# Films with (100) faces: density of states near the Fermi level and work function

Calculations with rev-vdW-DF2 in CP2K give the density of states near the Fermi level and work function of the 16 films with (100) faces shown in the table. Before the calculations, each structure was relaxed using PBEsol.

```
crystal	crystal structure	film	DOS within 0.2 eV of the Fermi level (states/eV per atom)	work function (eV)
TiNbSi4(100)	Amm2	5.3 Å	0.684	4.80
InAu3BiSb(100)	P2_1/m	14.8 Å	0.401	4.37
Ti5NbN6(100)	C2/m	19.1 Å	0.433	3.40
TaNbN2(100)	Imm2	5.9 Å	0.625	4.43
Hf2ZnIn4(100)	–	10 Å, Zn at the surface	0.771	4.12
AgIrSi2(100)	Pmn2_1	5.4 Å	0.391	4.62
AlSb(100)	I-4m2	5.4 Å	0.321	4.35
Cu2GeTe3(100)	Imm2	6.4 Å	0.738	5.03
Hf3Ge2(100)	P4/mbm	7.1 Å	1.108	4.10
LaRhSi3(100)	I4mm	4.2 Å	0.652	4.32
Pt3Si2Ge(100)	–	8 Å, Ge at the surface	0.443	4.95
TiO(100)	C2/m	14.1 Å	0.485	2.88
WMo(100)	Cmmm	6.3 Å	1.282	4.23
PdPtW(100)	Imm2	4.1 Å	0.971	5.12
Ta7Ru2W5(100)	–	11 Å, Ru at the surface	0.860	4.25
Ti2BC(100)	P2_1/m	4.4 Å	0.537	3.47
```

Knowing the work function of a crystal in this table says little about its density of states near the Fermi level. The mean density of states near the Fermi level is 1.038 states/eV per atom over the 3 crystals that contain tungsten and 0.584 states/eV per atom over the rest.

At one end of the density of states near the Fermi level range stands WMo(100) with 1.282 states/eV per atom. At the other end stands AlSb(100) with 0.321 states/eV per atom. With work function values of 4.23 eV and 4.25 eV, WMo(100) and Ta7Ru2W5(100) are almost equal in this respect. Their densities of states near the Fermi level, 1.282 states/eV per atom and 0.860 states/eV per atom, differ clearly.